Crystals of four elements: Poisson's ratio, shear modulus, mean nearest-neighbour distance and Debye temperature

The Poisson's ratio, shear modulus, mean nearest-neighbour distance and Debye temperature were calculated for 19 crystals of four elements. The method is PET-OMat-S+D3(BJ). The program is UPET.

| crystal | Poisson's ratio | shear modulus (GPa) | mean nearest-neighbour distance (Å) | elastic Debye temperature (K) |
|---|---|---|---|---|
| NaIn2AgSe4 (Pc) | 0.40 | 8.2 | 2.63 | 142.5 |
| Cd4TeSeS2 (I-42m) | 0.38 | 13.7 | 2.60 | 177.3 |
| Hg3TeSeS (P3m1) | 0.38 | 12.3 | 2.66 | 136.2 |
| MgCd5SeS5 (Cm) | 0.37 | 15.9 | 2.52 | 214.6 |
| Cd2Hg2Te3Se (Cm) | 0.37 | 11.6 | 2.75 | 136.3 |
| ZnHg2SeS2 (P3m1) | 0.35 | 18.1 | 2.48 | 187.1 |
| Y2VAlO7 (Cm) | 0.35 | 39.9 | 1.84 | 441.1 |
| MgZn4Se4S (R3m) | 0.32 | 24.6 | 2.43 | 271.0 |
| Cs4SnPb3Br12 (Im-3m) | 0.32 | 8.5 | 3.18 | 132.5 |
| Mg2Ge2SbAs3 (C2) | 0.31 | 22.5 | 2.51 | 257.1 |
| Rb4PdPtC4 (C2/m) | 0.31 | 16.2 | 2.16 | 215.6 |
| Cd2GeSnP4 (P1) | 0.30 | 28.7 | 2.40 | 285.8 |
| Ga4In2Sb3As3 (P3m1) | 0.28 | 28.0 | 2.55 | 247.7 |
| Al5Ga3Sb3As5 (Cm) | 0.27 | 34.5 | 2.50 | 313.6 |
| AlGaSbP (Pmm2) | 0.26 | 36.2 | 2.46 | 333.4 |
| ScAlGaN3 (Imm2) | 0.25 | 137.7 | 2.07 | 795.4 |
| Sc6GaIn2N9 (P-31m) | 0.25 | 118.9 | 2.22 | 674.9 |
| Ga5SbAsP3 (P1) | 0.24 | 43.3 | 2.40 | 353.9 |
| Ca2Mg4Se3S3 (P2/c) | 0.22 | 45.8 | 2.65 | 437.8 |

Crystals with a higher Debye temperature mostly have a higher shear modulus. NaIn2AgSe4 is an exception. Its Debye temperature is higher than that of Hg3TeSeS (142.5 K against 136.2 K). But its shear modulus is lower: 8.2 GPa against 12.3 GPa.

Mean shear modulus of the 6 crystals that contain gallium: 66.4 GPa. Mean shear modulus of the others: 20.5 GPa. The shear modulus is highest for ScAlGaN3 (137.7 GPa) and lowest for NaIn2AgSe4 (8.2 GPa).